### Calculated minimum direct gaps of crystals that contain oxygen

For 12 crystals that contain oxygen, this entry gives minimum direct gaps as obtained from AM05 calculations in SIESTA 5.4.2. Relaxed structures served as input, obtained beforehand with r2SCAN. The mean atomic mass is not a calculated result. It follows from the chemical formula.

| crystal | structure | minimum direct gap (eV) | mean atomic mass (u) |
|---|---|---|---|
| LiNbO3 | R3c | 3.5 | 29.6 |
| GaCuSiO4 | C2/m | 0.2 | 32.2 |
| Mg2GeSnO6 | Cc | 2.3 | 33.6 |
| MgZn2O3 | I4/mmm | 2.7 | 33.8 |
| Sc2GaInO6 | R3 | 3.2 | 37.0 |
| Sc2TaVO8 | I-4 | 2.5 | 37.5 |
| SiGeSn2O8 | I-4 | 1.5 | 38.8 |
| SrCu2O2 | I4_1/amd | 1.8 | 49.3 |
| K6Br4O | R-3c | 2.0 | 51.8 |
| Ta2O5 | Pmmn | 2.8 | 63.1 |
| Ta2O5 | C2/c | 3.3 | 63.1 |
| ScNbPb2O6 | P4/mmm | 1.4 | 64.8 |

In this set, the mean atomic mass does not follow the minimum direct gap in any recognizable way.